Below you'll find 16 crystals of space group Pc with their band gaps. These are calculated values. The method was PBEsol, run in CP2K. The mean atomic mass is not a result of the calculations. It follows from the formula.

| crystal | band gap (eV) | mean atomic mass (u) |
|---|---|---|
| KH2Br3O | 2.1 | 42 |
| HfVS4 | 0.0 | 60 |
| Bi4SeS | 0.0 | 158 |
| TiSnS4 | 0.0 | 49 |
| KH2Br2ClO | 2.1 | 36 |
| Li2Ga2SO3 | 2.8 | 29 |
| HfNbO4 | 0.0 | 56 |
| Ta2AsP | 0.0 | 117 |
| HfGeO4 | 3.7 | 53 |
| HfSnS4 | 0.2 | 71 |
| Fe2GeSeS2 | 0.3 | 55 |
| ZrTiO4 | 2.9 | 34 |
| ZrSnS4 | 0.2 | 56 |
| Li2ZnSnS4 | 2.0 | 41 |
| Li2MnSnS4 | 1.0 | 39 |
| TaAsO4 | 2.7 | 53 |

Crystals with a higher mean atomic mass mostly have a smaller band gap. It is a tendency, not a strict rule. HfGeO4 is one case that doesn't fit. Its mean atomic mass of 53 u is higher than the 36 u of KH2Br2ClO. Its band gap of 3.7 eV is larger than the 2.1 eV of KH2Br2ClO. The mean band gap is 2.3 eV for the 7 crystals that contain oxygen. It is 0.4 eV for all others.